Results for crystals that contain tellurium: minimum direct gaps

Listed below are the minimum direct gaps of 16 crystals that contain tellurium, as calculated with optB88-vdW using SIESTA. All calculations were performed on structures previously relaxed with rev-vdW-DF2. The mean atomic mass depends only on the chemical formula and is therefore not a result of the calculations.

```
crystal	structure	mean atomic mass (u)	minimum direct gap (eV)
BiSb3Te4Se2	R3m	124	0.149
BiAs3Te4Se2	R3m	110	0.189
Ge4Te3S	Pm	88	0.378
GeBiSbTe4	R3m	131	0.433
Mo4Te7Se	P3m1	113	0.556
W4Te7Se	P3m1	142	0.579
BiSbTe2S	Cm	124	0.587
WMoTe3Se	P3m1	124	0.648
Ge2Sn2TeSe3	Pm	93	0.678
Sc3BiTe4Se2	R3m	101	0.689
W2Mo2Te5Se3	P3m1	120	0.730
Sc2Ge2Te5	P-3m1	97	0.774
Mo2Te3Se	P3m1	109	0.790
MoTe2	P6_3/mmc	117	1.009
WTe2	P6_3/mmc	146	1.013
WTeSe	P-3m1	130	1.308
```

Of the crystals listed, WTeSe has the largest minimum direct gap (1.308 eV) and BiSb3Te4Se2 the smallest minimum direct gap (0.149 eV). For the crystals in the table, the minimum direct gap gives no clear indication of the mean atomic mass.